Density and bulk modulus across crystals with the fcc structure

The table below has 9 crystals with the fcc structure in it. The columns are density and bulk modulus. None of it is measured. It all comes from optB86b-vdW runs in VASP.

```
crystal  density (g/cm³)  bulk modulus (GPa)
Pt                21.044              268.27
Au                18.700              158.94
Ru                12.325              327.74
Pd                11.880              189.40
Ag                10.480              107.56
Ni                 9.193              211.26
Cu                 9.048              150.49
La                 6.564               25.97
Ti                 4.708              113.75
```

Put the bulk modulus next to the density. Mostly, when one goes up, so does the other. Here's an exception. The bulk modulus of Ni, 211.26 GPa, is higher than the 158.94 GPa of Au. Even so, the density of Ni is lower: 9.193 g/cm³, where Au has 18.700 g/cm³. Another exception is Cu and Ag. Of the two, Cu has the higher bulk modulus, 150.49 GPa to 107.56 GPa. Yet the density of Cu is lower, 9.048 g/cm³ to 10.480 g/cm³. For the density, the two ends are Pt at 21.044 g/cm³ and Ti at 4.708 g/cm³.